Calculations with HSEsol, performed in VASP, provide the electron affinity, band gap and ionisation energy of the 9 films that contain nitrogen shown below. The geometries come from an earlier relaxation with r2SCAN.

| crystal | crystal structure | film | electron affinity (eV) | band gap (eV) | ionisation energy (eV) |
|---|---|---|---|---|---|
| Sc5GaN6(010) | C2/m | 14.1 Å | 2.4 | 1.54 | 3.9 |
| YSc2InN4(100) | I4/mmm | 11.6 Å | 2.4 | 1.90 | 4.3 |
| ScAl2InN4(11-20) | P3m1 | 8.3 Å | 3.0 | 2.50 | 5.5 |
| Hf2N2O(100) | C2/m | 17.7 Å | 2.6 | 2.99 | 5.6 |
| Al3AsPN(11-20) | P3m1 | 5.5 Å | 4.4 | 1.37 | 5.8 |
| InN(10-10) | wurtzite | 6.1 Å | 4.5 | 1.32 | 5.8 |
| AlBN2(11-20) | P3m1 | 10.0 Å | 2.1 | 3.83 | 5.9 |
| ZnSiN2(11-20) | P3m1 | 4.6 Å | 4.0 | 2.34 | 6.4 |
| BN(10-10) | wurtzite | 8.8 Å | 2.1 | 5.13 | 7.2 |

There is a general tendency for the band gap to be smaller when the electron affinity is larger. The tendency does not hold for ScAl2InN4(11-20) and Sc5GaN6(010): ScAl2InN4(11-20) has the larger electron affinity of the two, 3.0 eV against 2.4 eV, but its band gap, 2.50 eV, is larger than that of Sc5GaN6(010), 1.54 eV.